## Formation energy and volume per atom in crystals that contain tellurium

I calculated the formation energy and volume per atom of 8 crystals that contain tellurium with PBE, using GPAW 26.7.0, and the table lists the results.

| crystal | structure | formation energy (eV/atom) | volume per atom (Å³) |
|---|---|---|---|
| NaBiTe2 | P3m1 | -0.405 | 41.99 |
| SnPb3Te2Se2 | I4/mmm | -0.409 | 32.09 |
| Zn7Hg2Te6S3 | Cm | -0.435 | 27.58 |
| Sc2GeTe2Se2 | Imm2 | -0.977 | 26.54 |
| InMo3Te3 | P6_3/m | -0.254 | 26.22 |
| NaGaTeSe | P4/mmm | -0.353 | 24.82 |
| ZnSnTeC | I2_12_12_1 | 0.447 | 22.25 |
| NiPdTeS | P3m1 | -0.191 | 17.77 |

On the whole, the volume per atom is smaller where the formation energy is higher. The tendency does not hold for NaBiTe2 and Sc2GeTe2Se2: with -0.405 eV/atom the formation energy of NaBiTe2 is higher than the -0.977 eV/atom of Sc2GeTe2Se2, while the volume per atom of NaBiTe2, 41.99 Å³, is larger than that of Sc2GeTe2Se2, 26.54 Å³. Averaged over the 3 crystals that contain selenium, the formation energy comes to -0.580 eV/atom, against -0.168 eV/atom for the rest. With formation energies of -0.405 eV/atom and -0.409 eV/atom, NaBiTe2 and SnPb3Te2Se2 are almost alike in this respect. Their volumes per atom, 41.99 Å³ and 32.09 Å³, are not. The highest formation energy in the table belongs to ZnSnTeC (0.447 eV/atom), the lowest to Sc2GeTe2Se2 (-0.977 eV/atom).